Calculated density of states near the Fermi level, net spin moment per atom and degree of spin polarisation near the Fermi level of crystals of three elements

Calculations with LDA in VASP gave the density of states near the Fermi level, net spin moment per atom and degree of spin polarisation near the Fermi level of 9 crystals of three elements. The table below shows the results. The mean atomic mass is not a calculated result. It follows from the chemical formula.

| crystal | structure | DOS within 0.2 eV of the Fermi level (states/eV per atom) | net moment per atom (μB) | degree of spin polarisation (%) | mean atomic mass (u) |
|---|---|---|---|---|---|
| Mn3Fe3Si2 | P-6m2 | 1.526 | 0.705 | 10 | 48.56 |
| Ru6GeSn | R-3m | 1.448 | 0.142 | 4 | 99.72 |
| Cr4CN3 | Cmmm | 0.914 | 0.611 | 23 | 32.75 |
| Co3Cu3Sn2 | R3m | 0.877 | 0.377 | 44 | 75.61 |
| MnZn2Ni | P4/mmm | 0.664 | 0.609 | 21 | 61.10 |
| NbVO4 | Cmmm | 0.600 | 0.280 | 67 | 34.64 |
| MnSiSb2 | P3m1 | 0.579 | 0.791 | 46 | 81.64 |
| VAlO3 | cubic perovskite | 0.576 | 0.400 | 100 | 25.18 |
| TiVO4 | Cmmm | 0.492 | 0.159 | 75 | 27.13 |

Of the crystals in the table, VAlO3 has the highest degree of spin polarisation near the Fermi level, at 100 %. Ru6GeSn has the lowest, at 4 %. Crystals with a higher density of states near the Fermi level mostly have a lower degree of spin polarisation near the Fermi level.

Mn3Fe3Si2 and Ru6GeSn are an exception. Mn3Fe3Si2 has the higher density of states near the Fermi level (1.526 states/eV per atom against 1.448 states/eV per atom). Yet its degree of spin polarisation near the Fermi level is higher, at 10 % against 4 %. Averaged over the 3 crystals that contain vanadium, the degree of spin polarisation near the Fermi level is 81 %. Averaged over the others, it is 25 %.